### Crystals of three elements and their calculated volume per atom and density

For this part of the work we calculated the volume per atom and density of 7 crystals of three elements, using PBEsol as implemented in VASP 6.6.1, and the results are collected in the table below. Unlike the other columns, the mean atomic mass was not calculated but taken from the formula of each crystal.

| crystal | mean atomic mass (u) | volume per atom (Å³) | density (g/cm³) |
|---|---|---|---|
| Ge5Sn4C (R3m) | 85.00 | 25.322 | 5.574 |
| Ni4Cu5Sn3 (P3m1) | 75.72 | 13.144 | 9.566 |
| MgZn2Se3 (Immm) | 65.33 | 19.005 | 5.708 |
| Ga5As3N2 (Imm2) | 60.14 | 17.417 | 5.734 |
| Al3SbAs2 (Cmc2_1) | 58.76 | 24.864 | 3.924 |
| Ni4Si3Ge (P2_1/m) | 48.96 | 12.145 | 6.694 |
| ZrNiO3 (R-3) | 39.58 | 11.103 | 5.920 |

The largest volume per atom in the table belongs to Ge5Sn4C (25.322 Å³), and the smallest to ZrNiO3 (11.103 Å³). As the volume per atom becomes larger, the density generally becomes lower, though a few crystals may depart from this pattern. Against this trend, Ni4Cu5Sn3 combines a larger volume per atom than ZrNiO3 (13.144 Å³ versus 11.103 Å³) with a density that is higher (9.566 g/cm³ versus 5.920 g/cm³). The higher density of Ni4Cu5Sn3 compared with ZrNiO3 comes despite its larger volume per atom. The explanation lies in the mean atomic mass, which is 75.72 u for Ni4Cu5Sn3 and 39.58 u for ZrNiO3, and because density is mass over volume per atom, the heavier atoms outweigh the extra room they occupy. Taking the mean volume per atom separately, we obtain 12.131 Å³ for the 3 crystals that contain nickel and 21.652 Å³ for all others.